Computed density, formation energy and mean nearest-neighbour distance of crystals of three elements

For 10 crystals of three elements I ran PBE calculations in VASP. The table gives the resulting density, formation energy and mean nearest-neighbour distance. The mean atomic mass follows from the formula alone.

```
crystal   structure  density (g/cm³)  formation energy (eV/atom)  mean atomic mass (u)  mean nearest-neighbour distance (Å)
Cs3RbF4        Cmmm             4.25                      −2.646                  70.0                                2.984
BaEuAl8        Cmmm             3.73                      −0.259                  50.5                                2.804
Na6AsN        P-6m2             2.18                       0.003                  28.4                                2.684
SiGe3Sn6        R3m             5.12                       0.098                  95.8                                2.683
CaZn2Ga2     P4/nmm             5.28                      −0.342                  62.1                                2.673
SrTi2Si2       P4mm             2.92                      −0.183                  47.9                                2.621
AgAsSe2        P3m1             5.08                      −0.064                  85.2                                2.517
RuBiO3          R3c             9.63                      −0.929                  71.6                                2.129
Sr2Pt3O8       R-3m             7.70                      −1.360                  68.3                                2.111
Ga3AsN2       I-4m2             5.70                      −0.156                  52.0                                2.095
```

The density is highest for RuBiO3, with 9.63 g/cm³, and lowest for Na6AsN, with 2.18 g/cm³. The mean nearest-neighbour distance and the density tend to move in opposite directions here. One exception: Cs3RbF4 has a larger mean nearest-neighbour distance than Na6AsN, 2.984 Å against 2.684 Å, but its density is higher, 4.25 g/cm³ against 2.18 g/cm³. Compare Na6AsN and CaZn2Ga2: mean nearest-neighbour distance 2.684 Å and 2.673 Å, nearly equal. Density 2.18 g/cm³ and 5.28 g/cm³, clearly apart.

With PBE, calculated volumes usually exceed measured ones slightly, which makes densities slightly too low.